**Crystals of space group I2_12_12_1: lattice parameter b, lattice parameter a and formation energy**

All entries are calculated values: the lattice parameter b, lattice parameter a and formation energy of 7 crystals of space group I2_12_12_1, computed with MACE-MPA-0+D3(BJ) using MACE.

```
crystal   b (Å)   a (Å)  formation energy (eV/atom)
ZnCdSiO4  7.126  6.7505                       -2.08
MgZnSiO4  6.877  6.5522                       -2.60
ZnSnSbP   5.929  5.8152                       -0.03
LaZrNO2   5.862  5.8779                       -2.95
ZnSnAsP   5.774  5.7335                       -0.16
SnSeS     5.684  5.6001                       -0.38
Zn2SeS    5.540  5.5241                       -0.77
```

With 6.7505 Å, ZnCdSiO4 has the largest lattice parameter a of all entries, whereas the lattice parameter a of Zn2SeS, 5.5241 Å, is the smallest. A larger lattice parameter a is, for most entries, accompanied by a larger lattice parameter b.

The trend does not hold for LaZrNO2 and ZnSnSbP. Although the lattice parameter a of LaZrNO2, 5.8779 Å, is larger than that of ZnSnSbP, 5.8152 Å, the lattice parameter b of LaZrNO2 (5.862 Å) is smaller than that of ZnSnSbP (5.929 Å). Among the entries, 3 crystals contain oxygen. Their mean lattice parameter a is 6.3935 Å, against 5.6682 Å for the rest of the table.